# Calculated values of maximum gap near the Fermi level and change in volume per atom for point defects in crystals that contain silicon

The table lists the maximum gap near the Fermi level and change in volume per atom of 16 point defects in crystals that contain silicon, calculated with LDA in Quantum ESPRESSO 7.5.

```
crystal    crystal structure                                            defect  max. gap near the Fermi level (eV)  change in volume (%)
SiO2                  rutile                        Sn-doped, cell of 24 atoms                                 4.6                   7.0
Si2CO6                    C2                        Al-doped, cell of 36 atoms                                 6.0                   6.2
Zr2SiGeO8                I-4                        La-doped, cell of 24 atoms                                 4.0                   5.6
Si3N4                   P31c                         S-doped, cell of 28 atoms                                 2.9                   4.2
SiGe                    Pmm2                        Sb-doped, cell of 24 atoms                                 0.3                   1.9
TiSiO4                  Cmmm                        Ta-doped, cell of 24 atoms                                 1.1                   1.9
SnSiO4                  Cmmm                        In-doped, cell of 24 atoms                                 2.5                   1.2
Si3SnO8                 Cmmm                                           6.25% N                                 3.1                   0.9
In2Si2O7                C2/m                                           4.76% N                                 1.7                   0.6
Si3Ge3N8                  Pm                         S-doped, cell of 28 atoms                                 1.8                   0.5
SiGeO4                  Cmmm  25% Ga, −2.25% biaxial strain in the (001) plane                                 3.9                   0.4
ZrSiO4              I4_1/amd                                            25% Sc                                 4.8                  -0.2
SiC                      R3m                         N-doped, cell of 40 atoms                                 1.4                  -0.5
Si3Ge                   C2/m                                             25% P                                 0.2                  -1.9
TiSi2O6                 C222                                           16.7% F                                 2.9                  -2.8
Y2Si2O7                 C2/m                                            25% Sc                                 4.8                  -3.3
```

The change in volume per atom is largest for Sn-doped SiO2 (7.0 %) and smallest for Y2Si2O7 with 25% Sc (-3.3 %). Ordering the crystals by change in volume per atom does not produce a recognizable trend in the maximum gap near the Fermi level.